What follows is a table of 18 crystals of three elements with their maximum zone-centre phonon frequency without LO shift, density and minimum optical phonon frequency. None of the values is measured. All were calculated at the PET-OMAD-S level using UPET 0.3.1.

```
crystal,"max. phonon at Γ, no LO shift (cm⁻¹)",density (g/cm³),min. optical phonon at Γ (cm⁻¹)
GeSb2S4 (I-4m2),226.58,4.71,-146.10
BaTiO3 (Amm2),515.26,6.06,-71.78
HfNb2Si3 (Cmmm),385.68,7.74,-51.59
NaNbS3 (Amm2),429.21,3.17,-50.18
KCd4P3 (R-3m),268.85,5.08,36.72
Ga3InSb4 (P-4m2),211.98,5.62,39.15
Hf5Al2C3 (R-3m),606.31,10.51,44.82
Pt2RuTe6 (C2/m),198.00,9.62,48.16
NaBSe2 (P3m1),738.47,3.86,50.43
Zr4AlCd (P-6m2),282.13,6.76,63.64
Ta3Al3N8 (R-3m),937.56,8.08,95.34
Ta3Si2Ge4 (C222),370.38,10.72,102.25
Nb6AlPt (Pm-3),275.15,9.55,102.33
LaRu2Si2 (I4/mmm),380.76,7.59,106.93
HfMoSi (Ima2),380.68,10.42,108.91
TaNbSb2 (Imm2),248.33,10.37,109.67
W2Si3Ge (Amm2),402.58,10.55,145.38
TiWC (P3m1),684.05,10.98,176.97
```

No crystal in the table exceeds TiWC in density, which reaches 10.98 g/cm³ there, and none falls below NaNbS3, at 3.17 g/cm³. As a rule, though not a strict one, the crystals with a higher density are also those with a higher minimum optical phonon frequency. The tendency does not always hold. For Hf5Al2C3 the density is 10.51 g/cm³, for LaRu2Si2 it is 7.59 g/cm³. The minimum optical phonon frequency of Hf5Al2C3 is 44.82 cm⁻¹, which is lower than the 106.93 cm⁻¹ of LaRu2Si2. A second exception concerns HfNb2Si3 and NaBSe2. HfNb2Si3 has the higher density, 7.74 g/cm³ against 3.86 g/cm³, yet its minimum optical phonon frequency is lower than that of NaBSe2, -51.59 cm⁻¹ against 50.43 cm⁻¹. HfNb2Si3 and LaRu2Si2 have nearly the same density, 7.74 g/cm³ and 7.59 g/cm³, yet their minimum optical phonon frequencies differ clearly: -51.59 cm⁻¹ against 106.93 cm⁻¹. One point about the table: negative values are the usual way of writing imaginary frequencies, and their presence means the structure is not stable in this form.